The following table collects work function and density of states near the Fermi level for 10 films that contain titanium. These are calculated values, obtained with WC using SIESTA. The crystal structures were relaxed beforehand with r2SCAN, a different method from the one used for these values.

| crystal | crystal structure | film | work function (eV) | DOS within 0.2 eV of the Fermi level (states/eV per atom) |
|---|---|---|---|---|
| TiGe2(010) | Fddd | 10.7 Å | 4.471 | 0.525 |
| Ti3N2(0001) | R-3c | 4.8 Å | 4.388 | 1.001 |
| TiMoSi2(100) | Pmn2_1 | 5.9 Å | 4.305 | 0.741 |
| TiTaRu2(110) | P4/mmm | 8.7 Å | 4.289 | 0.667 |
| TiTaSi2Ge2(100) | C2 | 6.4 Å | 4.217 | 0.553 |
| TiNbAl6(010) | C2/m | 9.5 Å | 4.112 | 0.596 |
| TiMoC2(11-20) | R-3m | 4.5 Å | 4.082 | 0.411 |
| TiSe(11-20) | NiAs type | 5.0 Å | 3.856 | 1.050 |
| TiSiGe(010) | Fdd2 | 10.8 Å | 3.820 | 0.694 |
| ZrTiNbN3(110) | I4mm | 4.4 Å | 2.244 | 0.568 |

Among the crystals in the table, TiGe2(010) has the largest work function (4.471 eV), and ZrTiNbN3(110) has the smallest work function (2.244 eV). In this table the density of states near the Fermi level and the work function show no clear relation to each other.